This brief covers 10 crystals that contain tungsten. For each, it gives formation energy and density of states near the Fermi level. The values come from LDA calculations run in the unnamed plane-wave code.

| crystal | structure | formation energy (eV/atom) | DOS within 0.2 eV of the Fermi level (states/eV per atom) |
|---|---|---|---|
| TaWCN | Pmn2_1 | -0.828 | 0.099 |
| NbWCN | Pmn2_1 | -0.801 | 0.133 |
| VWCN | Pmn2_1 | -0.813 | 0.149 |
| TiWC2 | R-3m | -0.536 | 0.310 |
| Ta2WN3 | R32 | -1.207 | 0.343 |
| WN | NiAs type | -0.605 | 0.385 |
| RuWCN | Pmn2_1 | -0.077 | 0.398 |
| ReWS4 | P-6m2 | -0.739 | 0.534 |
| WN | rock salt | -0.094 | 0.617 |
| TiW | Cmmm | -0.055 | 1.301 |

The density of states near the Fermi level and the formation energy tend to rise together. Crystals with a higher density of states near the Fermi level mostly have a higher formation energy. Not every pair fits. For Ta2WN3, the density of states near the Fermi level is 0.343 states/eV per atom, higher than the 0.133 states/eV per atom of NbWCN. Its formation energy of -1.207 eV/atom is lower than the -0.801 eV/atom of NbWCN.